Listed here are 14 crystals of two elements with their densities of states near the Fermi level. The values were calculated with r2SCAN-L, using VASP. The geometries were taken from an earlier relaxation with r2SCAN. The mean atomic mass requires no calculation beyond the formula itself.

```
crystal  structure  DOS within 0.2 eV of the Fermi level (states/eV per atom)  mean atomic mass (u)
Ir4W          I4/m                                                      0.850                   191
Pt2Ge        P-62m                                                      0.216                   154
Ag3Au2        R-3m                                                      0.264                   144
Ru4W          I4/m                                                      1.025                   118
Ni3Sn4        C2/m                                                      0.419                    93
Zr3O        P6_322                                                      0.685                    72
Zr2S     CdI2 type                                                      0.386                    72
Cu2Ge        P-62m                                                      0.305                    67
Ni2Ge        P-62m                                                      0.329                    63
Ti2Ge        P-62m                                                      0.607                    56
ZrO          P-62m                                                      0.032                    54
AlNi     CsCl type                                                      0.418                    43
Sc3O        P6_322                                                      1.361                    38
VO2       P4_2/mnm                                                      0.495                    28
```

In this table the highest density of states near the Fermi level belongs to Sc3O (1.361 states/eV per atom) and the lowest to ZrO (0.032 states/eV per atom). Sorting the crystals by mean atomic mass leaves the density of states near the Fermi level without any clear pattern.